### Surface energy and mean nearest-neighbour distance across films with (110) faces

We run PET-MAD-S 1.6 calculations in UPET on 12 films with (110) faces and collect their surface energy and mean nearest-neighbour distance in the table below.

```
crystal       crystal structure    film  surface energy (J/m²)  mean nearest-neighbour distance (Å)
CuCl(110)           zinc blende   5.6 Å                  0.018                               2.2496
GaInSe2(110)             P4/mmm  11.5 Å                  0.257                               2.7262
CuBSe2(110)               I-42d   5.6 Å                  0.318                               2.0817
GaBi(110)           zinc blende   9.1 Å                  0.410                               2.7440
Li2CuGe(110)              F-43m   6.4 Å                  0.980                               2.4473
SiO2(110)                rutile  12.0 Å                  1.327                               1.7235
Al2CuIr(110)             P4/mmm   6.3 Å                  1.713                               2.5416
TiO2(110)              I4_1/amd   4.0 Å                  1.763                               1.8235
BP(110)             zinc blende  11.3 Å                  2.137                               1.9350
WSi2(110)                I4/mmm  11.3 Å                  2.254                               2.5425
ScN(110)              rock salt   7.9 Å                  3.139                               2.1467
W(110)                      bcc   8.9 Å                  3.526                               2.6736
```

Of all these crystals, SiO2(110) shows the smallest mean nearest-neighbour distance at 1.7235 Å, while GaBi(110) reaches 2.7440 Å, the largest mean nearest-neighbour distance here. Knowing the surface energy of a crystal here tells us little about its mean nearest-neighbour distance.